### Change in volume per atom, substitution energy, distance to the site's neighbours and density of states near the Fermi level for a set of point defects in crystals that contain silicon

The following table contains the change in volume per atom, substitution energy, distance to the site's neighbours and density of states near the Fermi level of 11 point defects in crystals that contain silicon. All values are calculated, using r2SCAN in the unnamed plane-wave code.

| crystal | crystal structure | defect | change in volume (%) | substitution energy (eV) | mean distance to neighbours (Å) | DOS within 0.4 eV of the Fermi level (states/eV per atom) |
|---|---|---|---|---|---|---|
| HfSi | Pnma | Zr-doped, cell of 32 atoms | 0.3 | -0.3 | 2.76 | 0.26 |
| Nb3Si | Pm-3n | As-doped, cell of 32 atoms | 0.2 | -0.1 | 2.87 | 0.99 |
| Si9GeC4 | Cm | P-doped, cell of 28 atoms | -0.7 | 0.0 | 1.86 | 0.13 |
| W2MoSi6 | Fmmm | Cr-doped, cell of 27 atoms | -1.3 | 0.4 | 2.57 | 0.10 |
| Si11Pb | P3m1 | As-doped, cell of 48 atoms | 0.2 | 0.5 | 2.46 | 0.13 |
| VSi2 | P6_422 | As-doped, cell of 27 atoms | 0.8 | 0.6 | 2.60 | 0.44 |
| NbReSi | P-62m | As-doped, cell of 27 atoms | 1.4 | 1.2 | 2.58 | 0.44 |
| BaSi2 | P6/mmm | K-doped, cell of 36 atoms | -0.4 | 1.5 | 3.52 | 0.52 |
| PtSi | Pnma | Au-doped, cell of 32 atoms | 0.8 | 2.0 | 2.72 | 0.24 |
| ZrTiSi2 | Pmc2_1 | In-doped, cell of 32 atoms | 2.2 | 2.1 | 2.77 | 0.37 |
| CoNi4Si10 | Immm | Zn-doped, cell of 30 atoms | 3.1 | 3.5 | 2.45 | 0.25 |

The density of states near the Fermi level ranges from 0.10 states/eV per atom for Cr-doped W2MoSi6 to 0.99 states/eV per atom for As-doped Nb3Si. There is a general tendency for the density of states near the Fermi level to be higher in crystals whose distance to the site's neighbours is larger. Zr-doped HfSi and As-doped NbReSi run against this tendency. Zr-doped HfSi has the larger distance to the site's neighbours of the two (2.76 Å against 2.58 Å), yet its density of states near the Fermi level is lower (0.26 states/eV per atom against 0.44 states/eV per atom).